# Worked example: c-axis lattice thermal conductivity at 300 K, elastic constant C13 and Debye temperature of crystals of space group P-4m2

Here 7 crystals of space group P-4m2 are compared by their c-axis lattice thermal conductivity at 300 K, elastic constant C13 and Debye temperature, each value calculated with PET-OMat-S+D3(BJ) as implemented in UPET 0.3.1.

```json
[
  {"crystal": "AlGaIn2Sb4", "c-axis lattice thermal conductivity at 300 K (W/(m K))": 8.5, "C13 (GPa)": 36.1, "elastic Debye temperature (K)": 210.00},
  {"crystal": "AlGaIn2As4", "c-axis lattice thermal conductivity at 300 K (W/(m K))": 13.0, "C13 (GPa)": 48.2, "elastic Debye temperature (K)": 273.02},
  {"crystal": "AlInAs2", "c-axis lattice thermal conductivity at 300 K (W/(m K))": 16.9, "C13 (GPa)": 49.5, "elastic Debye temperature (K)": 287.16},
  {"crystal": "AlGaIn2P4", "c-axis lattice thermal conductivity at 300 K (W/(m K))": 27.7, "C13 (GPa)": 58.3, "elastic Debye temperature (K)": 350.58},
  {"crystal": "YInN2", "c-axis lattice thermal conductivity at 300 K (W/(m K))": 28.7, "C13 (GPa)": 102.9, "elastic Debye temperature (K)": 306.43},
  {"crystal": "Zn3CdO4", "c-axis lattice thermal conductivity at 300 K (W/(m K))": 8.3, "C13 (GPa)": 115.0, "elastic Debye temperature (K)": 320.69},
  {"crystal": "YScN2", "c-axis lattice thermal conductivity at 300 K (W/(m K))": 33.9, "C13 (GPa)": 116.9, "elastic Debye temperature (K)": 393.56}
]
```

If the rows are compared pairwise, the one with the higher elastic constant C13 usually also has the higher Debye temperature. Against the tendency, YInN2 combines a higher elastic constant C13 than AlGaIn2P4 (102.9 GPa against 58.3 GPa) with a Debye temperature that is lower (306.43 K against 350.58 K). Reading down the column, YScN2 has the highest Debye temperature, 393.56 K, and AlGaIn2Sb4 the lowest, 210.00 K.